## Calculated minimum direct gap and ionisation energy for films that contain cadmium

Each row of the table is one of 13 films that contain cadmium, and the columns give the minimum direct gap and ionisation energy. All values come from calculations with LDA, run in SIESTA. The geometries were not relaxed with the method used for the values here, but with PBE.

```
crystal               crystal structure    film  minimum direct gap (eV)  ionisation energy (eV)
ZrCdSeC(11-20)                     P3m1   4.0 Å                    1.179                   4.186
ZnCdSb4(110)                       F222   4.6 Å                    0.235                   4.230
CdAs(001)                          Pbca   4.1 Å                    1.302                   4.739
Y4CdAs4S(11-20)                     R3m   4.5 Å                    0.845                   4.938
Cd2HgTe2Se(010)                    Imm2   4.6 Å                    1.689                   5.503
MgCd3HgTe5(100)                    Imm2   4.7 Å                    1.892                   5.548
Zn3Cd3TeSe3S2(10-10)               P31m  12.6 Å                    1.534                   5.812
MgCdTe2(11-20)                     P3m1   4.6 Å                    2.694                   5.927
CdHgS2(11-20)                      P3m1   6.3 Å                    1.788                   6.168
Zn4CdS5(100)                      I-4m2   3.9 Å                    2.647                   6.206
Zn3Cd2SeS4(11-20)                   R3m   4.0 Å                    2.619                   6.361
HfCdO3(001)                        C2/m  21.2 Å                    2.394                   6.513
CdSiO3(100)                        C2/m  13.5 Å                    1.985                   7.408
```

MgCdTe2(11-20) has the largest minimum direct gap in this set, 2.694 eV, while ZnCdSb4(110) has the smallest, 0.235 eV. Looking at the minimum direct gap and the ionisation energy side by side, the two tend to rise together. MgCdTe2(11-20) and CdSiO3(100) go against this tendency. The minimum direct gap of MgCdTe2(11-20) (2.694 eV) is larger than that of CdSiO3(100) (1.985 eV), yet its ionisation energy (5.927 eV) is lower than the ionisation energy of CdSiO3(100) (7.408 eV).